# Numerical experiment: defect formation energy and outward shift of the neighbours of vanadium vacancies

Recorded below are the defect formation energy and outward shift of the neighbours of 7 vanadium vacancies. Every value was calculated with SevenNet-0 using SevenNet 0.13.0.

| crystal | crystal structure | defect | defect formation energy (eV) | mean outward shift of neighbours (Å) |
|---|---|---|---|---|
| V4GeS8 | F-43m | V vacancy, cell of 25 atoms | 2.9 | 0.016 |
| VCoSi | I-4m2 | V vacancy, −1% biaxial strain in the (001) plane, cell of 23 atoms | 1.4 | −0.545 |
| TaNbVN3 | P-6 | V vacancy, cell of 35 atoms | 2.8 | 0.093 |
| VPt3 | Cu3Au type | V vacancy, cell of 31 atoms | 0.3 | 0.013 |
| VWS4 | – | V vacancy, sheet, cell of 35 atoms | 4.4 | 0.048 |
| VPtSi | half-Heusler | V vacancy, cell of 23 atoms | 0.6 | −0.061 |
| Ta2VC3 | I4/mmm | V vacancy, cell of 29 atoms | 3.5 | 0.095 |

The outward shift of the neighbours and the defect formation energy broadly go together: crystals whose outward shift of the neighbours is larger mostly have a higher defect formation energy. The V vacancy in VPt3 and the V vacancy in VCoSi do not fit the pattern. With 0.013 Å, the V vacancy in VPt3 has a larger outward shift of the neighbours than the V vacancy in VCoSi with −0.545 Å, yet the defect formation energy of the V vacancy in VPt3 (0.3 eV) is lower than that of the V vacancy in VCoSi (1.4 eV). The outward shift of the neighbours ranges from −0.545 Å for the V vacancy in VCoSi to 0.095 Å for the V vacancy in Ta2VC3.